Computed electron affinity, band gap and ionisation energy of single layers

Listed below are 14 single layers together with their electron affinity, band gap and ionisation energy. These quantities were computed with PBE, and the calculations were run in VASP. Prior to these calculations, the structures were relaxed with PBEsol.

| crystal | electron affinity (eV) | band gap (eV) | ionisation energy (eV) |
|---|---|---|---|
| CrGeTe3 | 4.61 | 0.197 | 4.8 |
| GeSnSe4 | 5.44 | 0.262 | 5.7 |
| ZrHfSe2S2 | 5.25 | 0.448 | 5.7 |
| CrBrO | 4.62 | 0.585 | 5.2 |
| Na2ReI6 | 5.08 | 0.953 | 6.0 |
| Zr2HfSeS5 | 5.19 | 0.973 | 6.2 |
| Hf3SeS5 | 5.07 | 1.064 | 6.1 |
| Na2ReIBr5 | 5.06 | 1.095 | 6.2 |
| Zn2In2O5 | 6.55 | 1.475 | 8.0 |
| NaAgBi2Cl8 | 4.56 | 1.666 | 6.2 |
| CdGeBr4Cl2 | 5.17 | 1.880 | 7.1 |
| CrCl3 | 4.65 | 1.894 | 6.5 |
| CdGeBr2Cl4 | 5.05 | 2.269 | 7.3 |
| GaS | 3.70 | 2.584 | 6.3 |

The table shows a tendency for the ionisation energy to increase along with the band gap, such that crystals with a larger band gap mostly have a higher ionisation energy. One deviation concerns GaS and Zn2In2O5. The band gap is larger for GaS, at 2.584 eV against 1.475 eV, but the ionisation energy of GaS, 6.3 eV, is lower than that of Zn2In2O5, 8.0 eV. Of all the entries, GaS shows the largest band gap (2.584 eV), while CrGeTe3 shows the smallest band gap (0.197 eV).